**Table of volume per atom and density for crystals of three elements**

The table below lists the volume per atom and density of 9 crystals of three elements, calculated with PBE in VASP. The mean atomic mass follows from the formula alone and is not computed.

| crystal | volume per atom (Å³) | mean atomic mass (u) | density (g/cm³) |
|---|---|---|---|
| Mg3TiN3 (Pm-3m) | 11.4 | 23.3 | 3.4 |
| ZrTiN (P4/nmm) | 14.2 | 51.0 | 6.0 |
| Be2TlSi2 (I4/mmm) | 16.1 | 55.7 | 5.7 |
| LaYN2 (P4/nmm) | 16.6 | 64.0 | 6.4 |
| Mg3ZnS4 (P1) | 17.6 | 33.3 | 3.1 |
| Mg3S2O (P4/mmm) | 21.9 | 25.5 | 1.9 |
| SrB2Te4 (I422) | 29.1 | 88.5 | 5.1 |
| InAlSb2 (P-4m2) | 33.2 | 96.3 | 4.8 |
| Ba2TaS4 (P6/mmm) | 41.6 | 83.4 | 3.3 |

The volume per atom and the mean atomic mass tend to rise together: where the volume per atom is larger, the mean atomic mass is usually higher too. Compare Mg3S2O and Be2TlSi2: the volume per atom is 21.9 Å³ for Mg3S2O and 16.1 Å³ for Be2TlSi2, so Mg3S2O has the larger volume per atom. Its mean atomic mass, however, is lower: 25.5 u against 55.7 u. The 3 crystals that contain nitrogen have a mean volume per atom of 14.1 Å³. The others have a mean of 26.6 Å³.